For 9 crystals of two elements, we calculated the minimum direct gaps with mBJ, using VASP. The results are collected in the table below. Before the calculations reported here, each structure was relaxed with PBE. The mean atomic mass in the table is not a calculated quantity. It follows directly from the chemical formula.

| crystal | mean atomic mass (u) | minimum direct gap (eV) |
|---|---|---|
| SiC7 (P-43m) | 14.0 | 3.8 |
| In2O3 (Ia-3) | 55.5 | 2.9 |
| Sc2O3 (C2/m) | 27.6 | 5.5 |
| Si7Ge (Cmm2) | 33.7 | 1.1 |
| SrF2 (Pnma) | 41.9 | 9.9 |
| TiO2 (P4_2/mnm) | 26.6 | 2.7 |
| HfO2 (P3_121) | 70.2 | 7.0 |
| SiGe (Pmma) | 50.4 | 1.3 |
| InP (zinc blende) | 72.9 | 1.4 |

The minimum direct gap and the mean atomic mass vary largely independently of each other across the table. The minimum direct gap ranges from 1.1 eV for Si7Ge to 9.9 eV for SrF2.